# Table of gap between filled and empty levels and defect formation energy for point defects in crystals that contain carbon

The table lists the gap between filled and empty levels and defect formation energy of 8 point defects in crystals that contain carbon. All values were calculated with r2SCAN in the unnamed code.

| crystal | crystal structure | defect | gap between filled and empty levels (eV) | defect formation energy (eV) |
|---|---|---|---|---|
| SiC | R3m | C vacancy (site 5 of 5), cell of 69 atoms | 0.00 | 4.71 |
| TiSi2C3 | I-4m2 | C-on-Si antisite, cell of 54 atoms | 1.05 | 4.45 |
| ZnCO3 | R-3c | C interstitial, cell of 41 atoms | 2.38 | 4.91 |
| ZrSiC2 | R3m | O interstitial, cell of 65 atoms | 1.19 | -2.75 |
| SnC | P6_3mc | Sn interstitial, cell of 37 atoms | 0.58 | 8.24 |
| Si4SnC5 | P3m1 | H interstitial, cell of 41 atoms | 0.00 | 2.23 |
| Si3SnC4 | P-43m | Si-on-C antisite, cell of 64 atoms | 1.28 | 3.31 |
| C | P6_3/mmc | H interstitial, cell of 73 atoms | 1.71 | 5.23 |

In this table, the defect formation energy does not follow the gap between filled and empty levels in any clear way. Among the crystals, 5 contain silicon. On average, their gap between filled and empty levels is 0.70 eV. The remaining crystals average 1.56 eV. All defects are neutral. Atoms are exchanged with the pure elements.